The effective electron mass and mean nearest-neighbour distance given here for 12 crystals of three elements were obtained by calculation, with PBEsol as the method and Quantum ESPRESSO 7.5 as the code.

```
crystal   structure  electron mass (mₑ)  mean nearest-neighbour distance (Å)
SrMgTe2        R-3m                0.36                               3.0683
BaPb2S3       P-3m1                0.23                               3.0086
Li5BrCl4       R-3m                0.45                               2.5582
Ca2NCl         R-3m                0.57                               2.5427
LiYO2      I4_1/amd                0.48                               2.2228
ZnPbO2       P4/nmm                0.26                               2.1598
YAuO2      P6_3/mmc                0.44                               2.0748
ScInO3         C2/m                0.41                               2.0451
NaCuO        I4/mmm                0.59                               2.0021
Li7NbO6          R3                2.52                               1.9196
InCuO2         R-3m                0.51                               1.9111
BaSO3          Pnma                0.98                               1.7739
```

Among all entries, Li7NbO6 shows the largest effective electron mass and BaPb2S3 the smallest effective electron mass, with values of 2.52 mₑ and 0.23 mₑ respectively. The two properties tend to move in opposite directions: where the mean nearest-neighbour distance is larger, the effective electron mass is usually smaller. A counterexample appears with Ca2NCl and ScInO3: with 2.5427 Å against 2.0451 Å, Ca2NCl has the larger mean nearest-neighbour distance, and still its effective electron mass is larger, at 0.57 mₑ compared with 0.41 mₑ. For Li7NbO6 and InCuO2, the mean nearest-neighbour distance is almost equal, at 1.9196 Å and 1.9111 Å, whereas the effective electron mass is clearly different, at 2.52 mₑ and 0.51 mₑ. For the 3 entries that contain lithium, the effective electron mass averages 1.15 mₑ, compared with 0.48 mₑ for all other entries.